Crystals of three elements: band gaps

The table lists the band gaps of 8 crystals of three elements, calculated with LDA in GPAW 26.7.0. All crystal structures were relaxed beforehand with r2SCAN. The mean atomic mass in the table is determined by the composition alone and is not an output of the calculations. As is usual for LDA, the calculated band gaps are expected to be smaller than measured gaps.

\begin{tabular}{lrr}
\hline
crystal & band gap (eV) & mean atomic mass (u) \\
\hline
SrMg2Pb (P4/mmm) & 0.00 & 86 \\
Pt2SiGe (Pmn2\_1) & 0.00 & 123 \\
BiSeBr (Pnma) & 1.45 & 123 \\
Ag2SeO4 (Fddd) & 0.23 & 51 \\
Zr2NbO6 (P-3m1) & 0.00 & 41 \\
Ge2SnN4 (P2\_1/m) & 1.17 & 46 \\
SnPb3S4 (Pmm2) & 0.34 & 109 \\
Cr5W2N7 (P-6m2) & 0.00 & 52 \\
\hline
\end{tabular}

The mean atomic mass and the band gap show no systematic relation here.